## Table of density and volume per atom for crystals of space group R-3m

This report covers 15 crystals of space group R-3m. Their density and volume per atom were obtained from PBE calculations carried out with VASP 6.6.1. Unlike the other columns, the mean atomic mass needs no calculation. It follows from the formula.

| crystal | density (g/cm³) | mean atomic mass (u) | volume per atom (Å³) |
|---|---|---|---|
| ZnPtP2Te3 | 6.7 | 100.7 | 24.8 |
| Ga2B3 | 5.4 | 34.4 | 10.7 |
| BaRe | 11.2 | 161.8 | 24.0 |
| Si3C4 | 2.9 | 18.9 | 10.7 |
| Mg5O | 2.1 | 22.9 | 18.5 |
| Ag2As | 8.7 | 96.9 | 18.4 |
| TaSi6 | 5.5 | 49.9 | 15.2 |
| TaTl3Ag3 | 11.5 | 159.7 | 23.0 |
| Cr | 7.3 | 52.0 | 11.9 |
| Li3Se2 | 3.0 | 35.8 | 19.9 |
| NaB6 | 2.8 | 12.5 | 7.5 |
| GaSi2S2 | 3.3 | 38.0 | 19.3 |
| Ti3B2 | 4.1 | 33.0 | 13.4 |
| CaGeF2 | 3.6 | 37.7 | 17.2 |
| Y3Si2F | 3.4 | 57.0 | 27.7 |

Sorted from the largest volume per atom to the smallest volume per atom, the list starts with Y3Si2F at 27.7 Å³ and ends with NaB6 at 7.5 Å³. Crystals with a larger volume per atom tend to have a higher mean atomic mass as well, though this is not a strict rule. The tendency does not hold for Mg5O and Cr. The volume per atom of Mg5O is larger, 18.5 Å³ compared with 11.9 Å³, but its mean atomic mass, 22.9 u, is lower than that of Cr, 52.0 u. A further exception is Li3Se2 compared with Ag2As: Li3Se2 has the larger volume per atom (19.9 Å³ against 18.4 Å³), yet its mean atomic mass is lower (35.8 u against 96.9 u).